## The electron affinity, minimum direct gap, mean nearest-neighbour distance and ionisation energy of films with (110) faces

The electron affinity, minimum direct gap, mean nearest-neighbour distance and ionisation energy of 13 films with (110) faces are listed below. They were computed with Quantum ESPRESSO, using PBEsol.

| crystal | crystal structure | film | electron affinity (eV) | minimum direct gap (eV) | mean nearest-neighbour distance (Å) | ionisation energy (eV) |
|---|---|---|---|---|---|---|
| CsF(110) | rock salt | 6.3 Å | 0.94 | 4.2 | 2.893 | 5.04 |
| CsRbNiF6(110) | F-43m | 6.1 Å | 5.59 | 1.8 | 2.034 | 7.43 |
| MgZnO2(110) | P4/mmm | 4.2 Å | 3.35 | 2.7 | 2.109 | 4.63 |
| Zn3SO2(110) | Cmc2_1 | 5.1 Å | 4.24 | 2.1 | 1.966 | 6.32 |
| BN(110) | – | 8 Å, B at the surface | 4.26 | 3.0 | 1.511 | 6.63 |
| Al7As5P2(110) | – | 14 Å, P at the surface | 4.69 | 1.3 | 2.409 | 5.40 |
| MgO(110) | rock salt | 6.0 Å | 2.74 | 2.0 | 2.000 | 4.76 |
| GaP(110) | zinc blende | 7.7 Å | 4.24 | 1.7 | 2.331 | 5.36 |
| PbO2(110) | rutile | 7.1 Å | 7.23 | 0.4 | 2.125 | 7.64 |
| Ga2InAs3(110) | Cmc2_1 | 12.0 Å | 4.05 | 0.9 | 2.460 | 4.97 |
| Sc2Ga3N5(110) | – | 8 Å, Sc at the surface | 2.49 | 0.6 | 2.066 | 3.12 |
| NaBr(110) | rock salt | 8.4 Å | 2.34 | 3.7 | 2.860 | 6.05 |
| Al2SbP(110) | – | 9 Å, P at the surface | 4.42 | 0.7 | 2.447 | 5.13 |

The electron affinity of PbO2(110) is 7.23 eV, the largest in the table. The electron affinity of CsF(110) is 0.94 eV, the smallest. As a tendency, the ionisation energy is higher in crystals whose electron affinity is larger. This does not hold for every pair. Ga2InAs3(110) does not fit the pattern when set beside NaBr(110). Its electron affinity is larger (4.05 eV against 2.34 eV). Its ionisation energy is lower (4.97 eV against 6.05 eV).